Below are 11 crystals of space group P4/mmm. For each, the table gives mean nearest-neighbour distance, formation energy and minimum direct gap, calculated with r2SCAN in VASP 6.6.1.

```
crystal,mean nearest-neighbour distance (Å),formation energy (eV/atom),minimum direct gap (eV)
Ba3HfTi2O9,2.17,-3.5414,2.34
Ba4Zr5PbO15,2.27,-3.4635,3.85
KScZr2O6,2.19,-3.1761,2.36
Ba3Ti2SnO9,2.17,-3.1291,2.39
Zr3SnPb2O9,2.25,-2.6463,2.54
KLaSn2O6,2.19,-2.4081,2.84
Ba2SO,3.03,-2.3930,1.97
YMgNO,2.26,-2.3544,1.55
SrCaPCl,2.88,-1.8285,0.43
Mg3ZnS4,2.56,-1.4237,2.20
RbZn4As3,2.65,-0.3951,0.30
```

At the top of the range is RbZn4As3, with the highest formation energy: -0.3951 eV/atom. At the bottom is Ba3HfTi2O9, with -3.5414 eV/atom. There is a tendency here. Crystals with a larger minimum direct gap mostly show a lower formation energy. KLaSn2O6 goes against this. Its minimum direct gap is larger than that of Ba3HfTi2O9, 2.84 eV against 2.34 eV. Yet its formation energy is higher: -2.4081 eV/atom against -3.5414 eV/atom. A mean formation energy of -2.8890 eV/atom holds for the 8 crystals that contain oxygen. The remaining crystals average -1.2158 eV/atom.